## Density, Fermi velocity and volume per atom of crystals that contain thallium

What follows is a table of density, Fermi velocity and volume per atom for 7 crystals that contain thallium, computed with PBEsol in VASP 6.6.1. Mean atomic masses are taken from the formulas rather than calculated.

| crystal | structure | density (g/cm³) | mean atomic mass (u) | mean Fermi velocity (×10⁵ m/s) | volume per atom (Å³) |
|---|---|---|---|---|---|
| TlHg | CsCl type | 12.7 | 202 | 11.623 | 26.39 |
| TlH | rock salt | 10.1 | 103 | 11.332 | 16.89 |
| GaTlBi2 | P4/mmm | 10.5 | 173 | 9.480 | 27.33 |
| InTlSb2 | P4/mmm | 8.4 | 141 | 8.390 | 27.73 |
| BaMg2Tl | Heusler | 5.8 | 98 | 7.567 | 27.76 |
| NaTl | Fd-3m | 7.2 | 114 | 7.015 | 26.15 |
| TlAuP2 | R3m | 8.1 | 116 | 5.959 | 23.60 |

- The highest Fermi velocity in the table belongs to TlHg at 11.623 ×10⁵ m/s, and the lowest to TlAuP2 at 5.959 ×10⁵ m/s.
- In general, a higher density comes with a higher Fermi velocity in this table.
- An exception shows up with TlAuP2, whose density of 8.1 g/cm³ is higher than that of BaMg2Tl (5.8 g/cm³). Its Fermi velocity, 5.959 ×10⁵ m/s, is nonetheless lower than the 7.567 ×10⁵ m/s of BaMg2Tl.